# Table of minimum direct gaps for crystals of space group R3m

For 6 crystals of space group R3m, the minimum direct gaps were calculated with HSE06 in PySCF 2.15.1 and collected in the table below. The crystal structures had been relaxed beforehand with PBE+D3(BJ). The mean atomic mass was not a calculated result. It followed directly from the chemical formula.

```
crystal    minimum direct gap (eV)  mean atomic mass (u)
BiSbTe2Se                     0.25                   133
In2TeSe                       0.47                   109
BiSbTeSe2                     0.69                   123
In4Se3S                       0.74                    91
Sb3AsSe3                      1.71                    97
MoS2                          2.28                    53
```

MoS2 showed the largest minimum direct gap in the table (2.28 eV), while the smallest minimum direct gap, 0.25 eV, was found for BiSbTe2Se. A larger minimum direct gap mostly went together with a lower mean atomic mass. The tendency did not hold for BiSbTeSe2 and In2TeSe. With a larger minimum direct gap (0.69 eV against 0.47 eV), BiSbTeSe2 nevertheless had the higher mean atomic mass of the two (123 u against 109 u). The 3 crystals that contain tellurium had a mean minimum direct gap of 0.47 eV, the others a mean of 1.58 eV.